For 6 tungsten-doped crystals, we calculated maximum gap near the Fermi level and distance to the site's neighbours with PBE in GPAW 26.7.0. The results are in the table.

```
crystal    crystal structure                                                              defect  max. gap near the Fermi level (eV)  mean distance to neighbours (Å)
SrMoO4                I4_1/a                                           W-doped, cell of 24 atoms                               3.789                           1.7949
HfSnO4                  Cmmm  W-doped, +1.6% biaxial strain in the (100) plane, cell of 24 atoms                               1.693                           2.0019
MoS2                       –                                    W-doped, sheet, cell of 36 atoms                               1.643                           2.4130
VGaC2                    R3m                                           W-doped, cell of 28 atoms                               0.571                           1.9831
Li2TaNbS6             Pmc2_1                                           W-doped, cell of 40 atoms                               0.418                           2.4295
NbFeSb          half-Heusler                                           W-doped, cell of 24 atoms                               0.404                           2.5293
```

W-doped NbFeSb has the largest distance to the site's neighbours, at 2.5293 Å. W-doped SrMoO4 has the smallest distance to the site's neighbours, at 1.7949 Å. A larger maximum gap near the Fermi level tends to go with a smaller distance to the site's neighbours. W-doped HfSnO4 is an exception. Its maximum gap near the Fermi level is larger than that of W-doped VGaC2 (1.693 eV against 0.571 eV), but its distance to the site's neighbours is larger (2.0019 Å against 1.9831 Å).